Below are the maximum atomic spin moment and gap between filled and empty levels of 6 indium vacancies. They come from PBE calculations in SIESTA 5.4.2. Before these calculations, all structures had been relaxed with PBEsol.

| crystal | crystal structure | defect | max. spin moment of an atom (μB) | gap between filled and empty levels (eV) |
|---|---|---|---|---|
| GaInN2 | P3m1 | In vacancy, cell of 35 atoms | 0.730 | 0.08 |
| GaIn3N4 | P3m1 | In vacancy (site 1 of 6), cell of 47 atoms | 0.708 | 0.04 |
| AlIn5N6 | P3m1 | In vacancy (site 1 of 5), cell of 35 atoms | 0.652 | 0.00 |
| AlInO3 | C2/m | In vacancy, cell of 29 atoms | 0.639 | 0.02 |
| ScGaIn2O6 | R3 | In vacancy (site 1 of 2), cell of 39 atoms | 0.533 | 0.07 |
| AlGa2InO6 | R3 | In vacancy, cell of 39 atoms | 0.508 | 0.04 |

The largest maximum atomic spin moment in the table belongs to the In vacancy in GaInN2 (0.730 μB). The smallest maximum atomic spin moment belongs to the In vacancy in AlGa2InO6 (0.508 μB). We find no clear link between maximum atomic spin moment and gap between filled and empty levels in these crystals. The mean maximum atomic spin moment is 0.560 μB among the 3 crystals that contain oxygen and 0.697 μB among the remaining ones.